The following table lists 12 crystals of space group Cmmm together with their density and mean nearest-neighbour distance, values that were obtained from PBE calculations carried out in VASP. Whereas the other quantities were calculated, the mean atomic mass is obtained directly from the formula of each crystal.

| crystal | density (g/cm³) | mean atomic mass (u) | mean nearest-neighbour distance (Å) |
|---|---|---|---|
| NaBiS2 | 5.055 | 74.0 | 2.83 |
| Sr2Br2O | 4.247 | 70.2 | 2.82 |
| LaNiPt4 | 14.974 | 163.0 | 2.70 |
| LaNi2Pt3 | 13.505 | 140.3 | 2.67 |
| Al4NiCu2Ir | 7.665 | 60.7 | 2.56 |
| NbVSi2 | 5.731 | 50.0 | 2.51 |
| CeNi4Ge | 8.616 | 74.6 | 2.51 |
| CeNi4Si | 8.023 | 67.2 | 2.46 |
| Sr2Ti2Se3O3 | 4.928 | 55.6 | 2.37 |
| RbHf2AlS4O2 | 5.000 | 63.0 | 2.26 |
| Ti2CN | 5.119 | 30.4 | 2.13 |
| GePbO4 | 7.821 | 57.3 | 1.97 |

The mean nearest-neighbour distance and the mean atomic mass broadly move together in this set, so that crystals with a larger mean nearest-neighbour distance mostly show a higher mean atomic mass as well. NbVSi2 runs against this tendency: its mean nearest-neighbour distance of 2.51 Å is larger than that of RbHf2AlS4O2 (2.26 Å), yet its mean atomic mass, 50.0 u, is lower than the 63.0 u found for RbHf2AlS4O2.